For 14 crystals that contain phosphorus, the density and transverse speed of sound were computed with PBEsol using VASP, and the results are collected in the following table.

| crystal | structure | density (g/cm³) | transverse speed of sound (km/s) |
|---|---|---|---|
| AlGaAsP | I2_12_12_1 | 3.91 | 3.391 |
| Mg2PCl | R3m | 1.93 | 2.415 |
| Al5Sb3P2 | R3m | 3.65 | 3.017 |
| Rb2K2ZnP2 | R3m | 2.53 | 1.773 |
| Al3GaAs2P2 | Pm | 3.49 | 3.543 |
| Al2AsP | Cm | 3.07 | 3.725 |
| In2BiP | P-4m2 | 6.26 | 1.688 |
| InB2PN2 | I-4m2 | 5.07 | 4.817 |
| Ga3SbAsP | Imm2 | 5.12 | 2.801 |
| FeP2 | Pnnm | 5.30 | 5.594 |
| Al4GaInP6 | C222 | 3.13 | 3.753 |
| MgZnPI | P3m1 | 3.70 | 1.744 |
| In2PBr | Pmn2_1 | 5.31 | 1.628 |
| Ga6Sb3AsP2 | Pm | 5.18 | 2.624 |

No tendency linking the transverse speed of sound to the density could be identified from these data. The lowest transverse speed of sound was calculated for In2PBr, 1.628 km/s, whereas FeP2 reaches the highest transverse speed of sound in the set, 5.594 km/s.